# Results for crystals of space group Pbam that contain silicon: volume per atom and maximum atomic spin moment

For 13 crystals of space group Pbam that contain silicon, the volume per atom and maximum atomic spin moment were calculated with PBE, using VASP 6.6.1. The values are collected below. The column for mean atomic mass is taken from the formula alone.

```
crystal      volume per atom (Å³)  mean atomic mass (u)  max. spin moment of an atom (μB)
V4Ir7Si2                     14.1                123.50                              0.90
Mn2CuIr5Si2                  14.4                119.07                              3.71
Mn2Pt3Si2                    15.2                107.33                              3.79
Mn2Os5Si4                    13.9                106.67                              3.30
La2MnSi2                     23.5                 77.79                              3.60
Fe2Ru3SiGe2                  13.2                 73.53                              1.69
Mn2Pd3Si2                    14.8                 69.33                              3.67
CoRu4SiP2                    13.1                 69.16                              0.00
Sc2Ni2PtSi2                  14.8                 65.51                              0.00
Fe5Si2Ge                     11.2                 51.00                              1.82
Sc4Ni7Si2                    14.0                 49.76                              0.00
Li2NiRh2Si2                  13.5                 47.79                              0.00
AlCo5Si2                     10.9                 47.23                              0.60
```

- Crystals with a larger maximum atomic spin moment mostly have a higher mean atomic mass as well, though not in every case.
- Mn2Pd3Si2 and V4Ir7Si2 go the other way. Although the maximum atomic spin moment of Mn2Pd3Si2 is larger (3.67 μB versus 0.90 μB), its mean atomic mass of 69.33 u is lower than the 123.50 u found for V4Ir7Si2.
- The maximum atomic spin moment is almost equal for Mn2CuIr5Si2 (3.71 μB) and Mn2Pd3Si2 (3.67 μB), but the mean atomic mass is 119.07 u for the first and 69.33 u for the second.
- The 5 crystals that contain manganese have a mean maximum atomic spin moment of 3.61 μB, the others one of 0.63 μB.